**Calculated formation energy, lattice parameter a, density and density of states near the Fermi level of crystals of space group Im-3m**

The table below lists the formation energy, lattice parameter a, density and density of states near the Fermi level of 9 crystals of space group Im-3m, all calculated at the r2SCAN level with the unnamed code.

| crystal | formation energy (eV/atom) | a (Å) | density (g/cm³) | DOS within 0.2 eV of the Fermi level (states/eV per atom) |
|---|---|---|---|---|
| TaAu7 | 0.24 | 6.553 | 18.409 | 1.3 |
| NbAu7 | 0.19 | 6.562 | 17.300 | 1.3 |
| Ti3W5 | 0.04 | 6.323 | 13.959 | 1.3 |
| InNi4Ge3 | 0.04 | 5.968 | 8.868 | 0.5 |
| Ta4Al3Ru | -0.01 | 6.378 | 11.596 | 0.9 |
| Nb3W5 | -0.05 | 6.423 | 15.016 | 0.4 |
| GaNi4Ge3 | -0.06 | 5.833 | 8.742 | 0.4 |
| AlNi4Ge3 | -0.14 | 5.809 | 8.127 | 0.4 |
| Y3ScCu4 | -0.23 | 6.821 | 5.921 | 0.6 |

No crystal in the table exceeds TaAu7 in density (18.409 g/cm³), and none falls below Y3ScCu4 (5.921 g/cm³). In most cases, the crystal with the higher density of a given pair is also the one with the higher formation energy. The tendency does not hold for Nb3W5 and InNi4Ge3. Although the density of Nb3W5 is higher (15.016 g/cm³ as against 8.868 g/cm³), its formation energy of -0.05 eV/atom is lower than the 0.04 eV/atom of InNi4Ge3. A steady rise in density is seen in the series AlNi4Ge3 8.127 g/cm³, GaNi4Ge3 8.742 g/cm³, InNi4Ge3 8.868 g/cm³, where only one element changes, moving down its group.